Crystals that contain arsenic: density, formation energy, band gap and mean nearest-neighbour distance

None of the numbers in this table were measured. They are the density, formation energy, band gap and mean nearest-neighbour distance of 8 crystals that contain arsenic, computed with PBE in VASP 6.6.1.

```
crystal      structure  density (g/cm³)  formation energy (eV/atom)  band gap (eV)  mean nearest-neighbour distance (Å)
BaSrCd4As4       P-3m1            5.902                      -0.639           0.15                                2.870
CdGeAs2          I-42d            5.260                      -0.092           0.00                                2.538
AlGa2SbAs2          Cm            4.719                      -0.299           0.31                                2.518
Cu6PtAs          Fm-3m           10.290                      -0.043           0.00                                2.649
Ga2In2SbAs3         Cm            5.282                      -0.219           0.00                                2.574
Ga4In4As5N3       P3m1            5.529                       0.018           0.00                                2.311
Al12SbAsP10       Amm2            2.643                      -0.558           0.91                                2.397
GaIn3AsP3           Cm            4.702                      -0.251           0.16                                2.504
```

The 3 crystals that contain antimony have a mean band gap of 0.41 eV, while the rest average 0.06 eV. Crystals with a higher formation energy tend to have a smaller band gap. The tendency does not hold everywhere. Compared with BaSrCd4As4, AlGa2SbAs2 has a higher formation energy (-0.299 eV/atom against -0.639 eV/atom) but a larger band gap (0.31 eV against 0.15 eV).